# Table of outward shift of the neighbours, defect formation energy and maximum shift of a host atom for point defects in crystals that contain manganese

Listed here are outward shift of the neighbours, defect formation energy and maximum shift of a host atom for 11 point defects in crystals that contain manganese. They were obtained from calculations with VASP at the PBEsol level.

```
crystal   crystal structure                                                                  defect  mean outward shift of neighbours (Å)  defect formation energy (eV)  max. shift of a host atom (Å)
MnNi3F8                P2/m                       Mn-on-Ni antisite (site 1 of 2), cell of 24 atoms                                  0.06                        -1.775                          0.084
MnSe              rock salt                                            Mn vacancy, cell of 27 atoms                                  0.07                         0.295                          0.112
MnCr2S4              spinel                                     Cr-on-Mn antisite, cell of 28 atoms                                 -0.01                         0.754                          0.014
MnCr2O4              I4_1md                                     Mn-on-Cr antisite, cell of 28 atoms                                  0.03                         0.972                          0.166
MnSi                  P2_13                                            Mn vacancy, cell of 31 atoms                                 -0.03                         1.872                          0.168
MnRu3              P6_3/mmc                                            Mn vacancy, cell of 23 atoms                                  0.00                         2.855                          0.027
K2V2MnO7            P-42_1m                                             K vacancy, cell of 23 atoms                                  0.22                         2.980                          0.394
MnPtSb         half-Heusler                                     Sb-on-Pt antisite, cell of 24 atoms                                  0.19                         3.862                          0.253
MnAlFe2                Immm  Al vacancy, +0.75% biaxial strain in the (100) plane, cell of 31 atoms                                 -0.10                         4.257                          0.107
Sr3VMnO8                R3m                               O vacancy (site 3 of 4), cell of 25 atoms                                  0.85                         4.564                          0.892
BaMnO3               P6_3mc                                            Mn vacancy, cell of 29 atoms                                  0.19                         4.985                          0.315
```

At the upper end of the maximum shift of a host atom range is the O vacancy in Sr3VMnO8 with 0.892 Å. At the lower end is the Cr-on-Mn antisite in MnCr2S4 with 0.014 Å. In general, the maximum shift of a host atom is larger where the outward shift of the neighbours is larger. The relation is a tendency, not a rule. The tendency does not hold for the Mn-on-Ni antisite in MnNi3F8 compared with the Mn vacancy in MnSi. With a larger outward shift of the neighbours (0.06 Å, against -0.03 Å for the Mn vacancy in MnSi), the Mn-on-Ni antisite in MnNi3F8 has a smaller maximum shift of a host atom, 0.084 Å against 0.168 Å. A mean maximum shift of a host atom of 0.442 Å is found for the 4 crystals that contain oxygen, and one of 0.109 Å for the rest.

The defects carry no charge, and the atoms added or removed are exchanged with the pure elements.